**Table: outward shift of the neighbours and defect formation energy for point defects in crystals that contain titanium**

Here we have 19 point defects in crystals that contain titanium. For each one the table gives the outward shift of the neighbours and defect formation energy. These are calculated values, from PBEsol runs in Quantum ESPRESSO 7.5.

| crystal | crystal structure | defect | mean outward shift of neighbours (Å) | defect formation energy (eV) |
|---|---|---|---|---|
| TiNbN2 | I4_1/amd | N vacancy, cell of 31 atoms | 0.011 | 2.25 |
| TiMoN2 | P-3m1 | Mo-on-Ti antisite, cell of 36 atoms | 0.022 | 1.77 |
| Ti2InC | P6_3/mmc | Ti vacancy, cell of 31 atoms | 0.090 | 5.39 |
| Zr2HfTiO8 | I-4 | Hf-on-Zr antisite (4-fold site), cell of 24 atoms | -0.004 | -0.24 |
| Ti3NbO8 | Cmmm | Ti vacancy (site 1 of 2), cell of 23 atoms | 0.171 | 9.84 |
| TiTaNb2Si4 | Pmm2 | Si-on-Ti antisite, cell of 32 atoms | -0.006 | 1.87 |
| HfTi3O8 | Cmmm | O vacancy (site 3 of 3), cell of 23 atoms | 0.378 | 4.81 |
| Zr2Ti2CN3 | R3m | N vacancy (site 2 of 3), cell of 31 atoms | 0.070 | 3.14 |
| Ti4C3N | Pm-3m | C-on-N antisite, cell of 32 atoms | 0.001 | 2.21 |
| BaSr2Ti3O9 | P-3m1 | Sr vacancy, cell of 29 atoms | 0.036 | 8.96 |
| HfTi3N4 | R-3m | Ti vacancy (site 1 of 2), cell of 31 atoms | 0.072 | 3.99 |
| CaTi2PbO6 | P4mm | Pb-on-Ca antisite, cell of 40 atoms | 0.008 | 4.04 |
| ZrTi2N3 | I4/mmm | Ti-on-Zr antisite, cell of 30 atoms | -0.059 | -0.15 |
| ZrTi3O8 | Cm | O vacancy (site 7 of 8), cell of 35 atoms | 0.059 | 5.35 |
| TiRuO4 | P-42_1m | Ru vacancy, cell of 23 atoms | 0.125 | 4.29 |
| TiWSi2 | Pmm2 | Si vacancy (next to 6 Si, 2 Ti and 4 W), cell of 31 atoms | -0.066 | 2.82 |
| Ti2CN | R-3m | N-on-C antisite, cell of 28 atoms | 0.006 | -2.07 |
| BaTiO3 | P4mm | Ba vacancy, −1% biaxial strain in the (001) plane, cell of 29 atoms | 0.040 | 9.03 |
| TiNiGe | Pnma | Ni vacancy, cell of 23 atoms | -0.022 | 1.79 |

The defect formation energy and the outward shift of the neighbours tend to rise together in this table. A crystal with a higher defect formation energy will most often have a larger outward shift of the neighbours. A few may break the pattern. Not every pair follows the trend. For the Si vacancy in TiWSi2 the defect formation energy is 2.82 eV and the outward shift of the neighbours is -0.066 Å. For the N-on-C antisite in Ti2CN they are -2.07 eV and 0.006 Å. So the Si vacancy in TiWSi2 has the higher defect formation energy, but its outward shift of the neighbours is smaller. For the Ti vacancy in Ti3NbO8 the defect formation energy is 9.84 eV. No crystal in the table goes above that. For the N-on-C antisite in Ti2CN it is -2.07 eV, and none goes below.

The defects are neutral. Their energies are for atoms exchanged with the pure elements.